Calculated mean nearest-neighbour distance, formation energy and density of crystals that contain hafnium

The table below gives the calculated mean nearest-neighbour distance, formation energy and density of 13 crystals that contain hafnium, obtained with rVV10 in the unnamed plane-wave code.

```
crystal             mean nearest-neighbour distance (Å)  formation energy (eV/atom)  density (g/cm³)
Sr2HfSnO6 (P4/mmm)                               2.2306                     -2.9452              6.7
HfTi2GeO8 (Pmm2)                                 1.9142                     -2.8192              5.8
HfTiO6 (Pm)                                      1.8054                     -2.3933              6.0
ZrHfTi2S8 (P-1)                                  2.4824                     -1.5530              4.0
Hf3NbS8 (P-3m1)                                  2.5358                     -1.5288              5.6
Hf3MoS8 (P-3m1)                                  2.5394                     -1.4033              5.7
HfTiS6 (Pm)                                      2.3199                     -1.2256              4.3
Hf2Te3Se (Cm)                                    2.8096                     -0.8820              7.5
HfTiSe6 (Pm)                                     2.5916                     -0.8631              6.3
HfVPd3S10 (Cm)                                   2.4135                     -0.6578              4.9
HfTiTe6 (Pm)                                     2.8982                     -0.4888              7.0
HfPtTe4 (P2/m)                                   2.8129                     -0.4490              8.2
HfMoTe4 (Pm)                                     2.8360                     -0.4068              7.5
```

Of these crystals, HfTiTe6 has the largest mean nearest-neighbour distance, at 2.8982 Å, whilst HfTiO6 has the smallest mean nearest-neighbour distance, at 1.8054 Å. The formation energy generally follows the mean nearest-neighbour distance: where one is larger, the other is usually higher. Compare Hf3MoS8 and HfVPd3S10: 2.5394 Å against 2.4135 Å for the mean nearest-neighbour distance, but -1.4033 eV/atom against -0.6578 eV/atom for the formation energy, so the formation energy of Hf3MoS8 is lower despite its larger mean nearest-neighbour distance.